For 13 crystals that contain oxygen, the minimum direct gaps were calculated with FLEUR MaX-R8.1 at the PW91 level. The results are given in the table. Structural relaxation had been performed with PBE before the calculations reported here. The mean atomic mass was determined from the formula of each crystal, not from the calculations.

| crystal | structure | mean atomic mass (u) | minimum direct gap (eV) |
|---|---|---|---|
| Sr2PtTeO6 | I4/m | 59.4 | 0.19 |
| InCuO2 | P6_3/mmc | 52.6 | 0.60 |
| In2MoO6 | P4_2/mnm | 46.8 | 0.88 |
| NaNbO2 | P6_3/mmc | 37.0 | 1.63 |
| BaTiO3 | cubic perovskite | 46.6 | 1.88 |
| Ga2O3 | C2/m | 37.5 | 2.00 |
| HfSnO4 | Cmmm | 60.2 | 2.18 |
| BaTiO3 | P4mm | 46.6 | 2.37 |
| Sr2HfTiO6 | Fm-3m | 49.8 | 2.50 |
| Sr2I2O | Cmmm | 89.0 | 2.68 |
| YGaO3 | R-3c | 41.3 | 3.72 |
| HfO2 | P4_2/mnm | 70.2 | 3.88 |
| LaY5O9 | Cm | 48.5 | 3.99 |

Within this table, the mean atomic mass shows no recognisable trend with the minimum direct gap. Of all entries, LaY5O9 has the largest minimum direct gap and Sr2PtTeO6 the smallest, with 3.99 eV and 0.19 eV respectively.